# Calculated formation energy and lattice parameter c of crystals of space group R-3m that contain silver

The table lists the formation energy and lattice parameter c of 6 crystals of space group R-3m that contain silver, calculated with LDA in CP2K 2026.2.

| crystal | formation energy (eV/atom) | c (Å) |
|---|---|---|
| AgBiSe2 | -0.216 | 19.11 |
| AgSbSe2 | -0.162 | 18.91 |
| AgAsSe2 | -0.097 | 18.87 |
| CoAgO2 | -0.897 | 18.21 |
| ZnAg | -0.041 | 13.11 |
| AgSn | 0.096 | 13.01 |

The lattice parameter c ranges from 13.01 Å for AgSn to 19.11 Å for AgBiSe2. A tendency is seen for the formation energy to be lower where the lattice parameter c is larger. An exception to this tendency is AgSbSe2: its lattice parameter c is larger than that of CoAgO2 (18.91 Å against 18.21 Å), yet its formation energy is higher (-0.162 eV/atom against -0.897 eV/atom).